# Crystals that contain silicon: volume per atom and maximum zone-centre phonon frequency without LO shift

Calculations with LDA in VASP 6.6.1 give the volume per atom and maximum zone-centre phonon frequency without LO shift of the 10 crystals that contain silicon listed in the table below.

```
crystal	structure	volume per atom (Å³)	max. phonon at Γ, no LO shift (cm⁻¹)
Si3Sn	P3m1	22.9	461.5
SiO2	P4_12_12	14.1	1188.0
SiO2	C222_1	14.7	1254.8
Si2GeSn	Pmm2	23.4	451.6
SiPbO3	cubic perovskite	10.0	589.4
SiC	rock salt	8.1	425.6
Pd2Si	antifluorite	14.8	335.2
SiGe	R-3m	20.9	471.2
SiO2	P4_2/mnm	7.7	943.6
TiWSi2	Pmm2	14.1	441.4
```

The maximum zone-centre phonon frequency without LO shift and the volume per atom do not appear to be related in any clear way for these crystals. The volume per atom spans a range from 7.7 Å³ for SiO2 (P4_2/mnm) up to 23.4 Å³ for Si2GeSn.